These are my PBEsol results from Quantum ESPRESSO for 6 films with (100) faces, listing the ionisation energy, mean nearest-neighbour distance, surface energy and band gap of each.

```json
[
  {"crystal": "TiO2(100)", "crystal structure": "rutile", "film": "11.5 Å", "ionisation energy (eV)": 7.64, "mean nearest-neighbour distance (Å)": 1.8737, "surface energy (J/m²)": 0.845, "band gap (eV)": 2.076},
  {"crystal": "Rb2S3(100)", "crystal structure": "Cmc2_1", "film": "14.7 Å", "ionisation energy (eV)": 4.51, "mean nearest-neighbour distance (Å)": 2.5480, "surface energy (J/m²)": 0.232, "band gap (eV)": 1.316},
  {"crystal": "InCd2CuS4(100)", "crystal structure": "I-42m", "film": "14.1 Å", "ionisation energy (eV)": 4.94, "mean nearest-neighbour distance (Å)": 2.3679, "surface energy (J/m²)": 0.936, "band gap (eV)": 0.696},
  {"crystal": "VBS4(100)", "crystal structure": "I-4", "film": "5.1 Å", "ionisation energy (eV)": 5.88, "mean nearest-neighbour distance (Å)": 1.9797, "surface energy (J/m²)": -0.031, "band gap (eV)": 0.435},
  {"crystal": "YCrO3(100)", "crystal structure": "Pnma", "film": "11.1 Å", "ionisation energy (eV)": 3.91, "mean nearest-neighbour distance (Å)": 1.9852, "surface energy (J/m²)": 1.581, "band gap (eV)": 0.383},
  {"crystal": "Ti2O3(100)", "crystal structure": "Pnma", "film": "3.9 Å", "ionisation energy (eV)": 4.47, "mean nearest-neighbour distance (Å)": 1.9450, "surface energy (J/m²)": 1.228, "band gap (eV)": 0.379}
]
```

Of all the entries, TiO2(100) comes out with the largest band gap (2.076 eV), while the smallest band gap belongs to Ti2O3(100) (0.379 eV). In general, the band gap and the ionisation energy go up together here. Where the band gap is larger, the ionisation energy tends to be higher too. One case that doesn't fit is Rb2S3(100) compared with VBS4(100). The band gap of Rb2S3(100) is 1.316 eV and that of VBS4(100) is 0.435 eV, but the ionisation energy of Rb2S3(100) (4.51 eV) is lower than the 5.88 eV of VBS4(100).